Shear modulus and formation energy results for crystals that contain cobalt

All values in this table were calculated with MACE-MPA-0, using MACE 0.3.16. It covers the shear modulus and formation energy of 14 crystals that contain cobalt.

```json
[
  {"crystal": "CdCoTe2 (P-4m2)", "shear modulus (GPa)": 12.98, "formation energy (eV/atom)": -0.082},
  {"crystal": "Hf4CoCu (C2/m)", "shear modulus (GPa)": 52.54, "formation energy (eV/atom)": -0.192},
  {"crystal": "TiAl4Co2Mo (Pmm2)", "shear modulus (GPa)": 52.58, "formation energy (eV/atom)": -0.252},
  {"crystal": "MnFe2Co9 (P4/mmm)", "shear modulus (GPa)": 58.84, "formation energy (eV/atom)": 0.024},
  {"crystal": "HfTa2NbAl2Co6 (P3m1)", "shear modulus (GPa)": 67.06, "formation energy (eV/atom)": -0.370},
  {"crystal": "Ta2Co3Ag (R-3m)", "shear modulus (GPa)": 70.30, "formation energy (eV/atom)": 0.150},
  {"crystal": "Co3PdSi2Ge2 (Pm)", "shear modulus (GPa)": 71.73, "formation energy (eV/atom)": -0.383},
  {"crystal": "Co2NiPt5Si8 (Cm)", "shear modulus (GPa)": 79.40, "formation energy (eV/atom)": -0.636},
  {"crystal": "MgTiCo6C2 (P4/mmm)", "shear modulus (GPa)": 85.57, "formation energy (eV/atom)": -0.176},
  {"crystal": "Co3Pd (P-6m2)", "shear modulus (GPa)": 86.74, "formation energy (eV/atom)": 0.075},
  {"crystal": "Co10NiCu (P3m1)", "shear modulus (GPa)": 87.55, "formation energy (eV/atom)": 0.019},
  {"crystal": "MnCoP (P-62m)", "shear modulus (GPa)": 99.19, "formation energy (eV/atom)": -0.654},
  {"crystal": "Fe3CoNi8 (P2/m)", "shear modulus (GPa)": 101.19, "formation energy (eV/atom)": -0.079},
  {"crystal": "CoNiRu (C2/m)", "shear modulus (GPa)": 105.99, "formation energy (eV/atom)": 0.117}
]
```

Sorting the entries by formation energy did not bring any order into the shear modulus. The highest formation energy in the table belonged to Ta2Co3Ag, at 0.150 eV/atom, and the lowest to MnCoP, at -0.654 eV/atom.